### Results for crystals of space group Cc that contain arsenic: density and lattice parameter c

Calculations with MACE-MPA-0+D3(BJ), carried out in MACE, gave the density and lattice parameter c of 8 crystals of space group Cc that contain arsenic shown in the table.

| crystal | density (g/cm³) | c (Å) |
|---|---|---|
| Ga3SbAs2 | 5.385 | 7.91 |
| In3AsP2 | 4.981 | 7.32 |
| AlIn2As3 | 5.030 | 7.29 |
| Al3InAs4 | 4.284 | 7.06 |
| ZnSnAsP | 5.048 | 7.05 |
| GaAl3As4 | 4.099 | 6.95 |
| Ga3AsP2 | 4.545 | 6.76 |
| Al3AsP2 | 2.879 | 6.75 |

- Of the crystals in the table, Ga3SbAs2 had the highest density (5.385 g/cm³) and Al3AsP2 the lowest density (2.879 g/cm³).
- On the whole, the lattice parameter c and the density rose together: crystals whose lattice parameter c was larger mostly also had a higher density.
- For In3AsP2 and ZnSnAsP, the relation was reversed: In3AsP2 had the larger lattice parameter c (7.32 Å, compared with 7.05 Å), yet its density (4.981 g/cm³) was lower than that of ZnSnAsP (5.048 g/cm³).